Calculated maximum gap near the Fermi level and defect formation energy of lithium vacancies

Listed here are 17 lithium vacancies together with their maximum gap near the Fermi level and defect formation energy, which were computed with PBEsol using Quantum ESPRESSO 7.5.

| crystal | crystal structure | defect | max. gap near the Fermi level (eV) | defect formation energy (eV) |
|---|---|---|---|---|
| LiNbF6 | R-3 | Li vacancy, cell of 31 atoms | 5.32 | 7.971 |
| Li2ZrF6 | P-31m | Li vacancy, cell of 26 atoms | 6.76 | 7.439 |
| Li2MnF6 | P4_2/mnm | Li vacancy, cell of 35 atoms | 1.91 | 6.038 |
| Li3TaO4 | I-43m | Li vacancy, cell of 31 atoms | 4.23 | 5.042 |
| NaLiNb2O6 | R3 | Li vacancy, cell of 39 atoms | 2.89 | 4.986 |
| Li4AgF5 | C2/m | Li vacancy (5-fold site), cell of 29 atoms | 2.90 | 4.862 |
| LiCl | Immm | Li vacancy, −2% biaxial strain in the (110) plane, cell of 31 atoms | 6.43 | 4.786 |
| Li7NbO6 | R3 | Li vacancy (site 3 of 3), cell of 27 atoms | 3.82 | 4.210 |
| Li2AlInS4 | I-4 | Li vacancy (site 2 of 2), cell of 31 atoms | 2.70 | 3.950 |
| BaLiH3 | cubic perovskite | Li vacancy, cell of 39 atoms | 2.08 | 3.236 |
| LiAuO | Cmme | Li vacancy, cell of 23 atoms | 1.34 | 3.224 |
| LiAsSe2 | C2/m | Li vacancy, cell of 31 atoms | 0.22 | 2.925 |
| Li3CrO4 | Pmn2_1 | Li vacancy (site 2 of 2), cell of 31 atoms | 2.74 | 2.526 |
| LiH | R-3m | Li vacancy, −2.4% biaxial strain in the (111) plane, cell of 53 atoms | 2.84 | 2.195 |
| CaLiSb | P4/nmm | Li vacancy, +1% biaxial strain in the (001) plane, cell of 23 atoms | 0.75 | 1.591 |
| Li3Sb | P6_3/mmc | Li vacancy (11-fold site), +2.4% biaxial strain in the (0001) plane, cell of 23 atoms | 0.71 | 0.863 |
| Li3N | P6/mmm | Li vacancy (6-fold site), cell of 31 atoms | 1.01 | 0.775 |

Of all the crystals in the table, the Li vacancy in LiNbF6 shows the highest defect formation energy (7.971 eV) and the Li vacancy in Li3N the lowest (0.775 eV). The defect formation energy and the maximum gap near the Fermi level tend to rise together: where the defect formation energy is higher, the maximum gap near the Fermi level is mostly larger too. The Li vacancy in Li2MnF6 and the Li vacancy in Li7NbO6 go against this: the Li vacancy in Li2MnF6 has the higher defect formation energy of the two (6.038 eV against 4.210 eV), yet its maximum gap near the Fermi level is smaller (1.91 eV against 3.82 eV). A further exception concerns the Li vacancy in BaLiH3 and the Li vacancy in LiH: the Li vacancy in BaLiH3 has the higher defect formation energy of the two, 3.236 eV against 2.195 eV, yet its maximum gap near the Fermi level is smaller than that of the Li vacancy in LiH, with 2.08 eV compared with 2.84 eV. The Li vacancy in Li4AgF5 and the Li vacancy in LiCl nearly match in defect formation energy, at 4.862 eV and 4.786 eV, but not in maximum gap near the Fermi level, where they give 2.90 eV and 6.43 eV.